# Crystals of two elements: formation energy, Debye temperature and elastic constant C13

Below are 6 crystals of two elements with their formation energy, Debye temperature and elastic constant C13, each calculated with r2SCAN using the unnamed code.

| crystal | formation energy (eV/atom) | elastic Debye temperature (K) | C13 (GPa) |
|---|---|---|---|
| ZnS (R3m) | −0.9970 | 361.5 | 45 |
| InN (wurtzite) | −0.0980 | 383.3 | 91 |
| TaN (wurtzite) | −0.9024 | 360.0 | 215 |
| NbO2 (rutile) | −2.7434 | 615.8 | 186 |
| TiO2 (P4_2/mnm) | −3.3176 | 807.0 | 165 |
| SnO2 (rutile) | −1.8700 | 546.1 | 152 |

The formation energy is highest for InN (−0.0980 eV/atom) and lowest for TiO2 (−3.3176 eV/atom). Crystals with a higher formation energy mostly have a lower Debye temperature. InN runs against this: its formation energy is higher than that of ZnS (−0.0980 eV/atom against −0.9970 eV/atom), but its Debye temperature is higher (383.3 K against 361.5 K).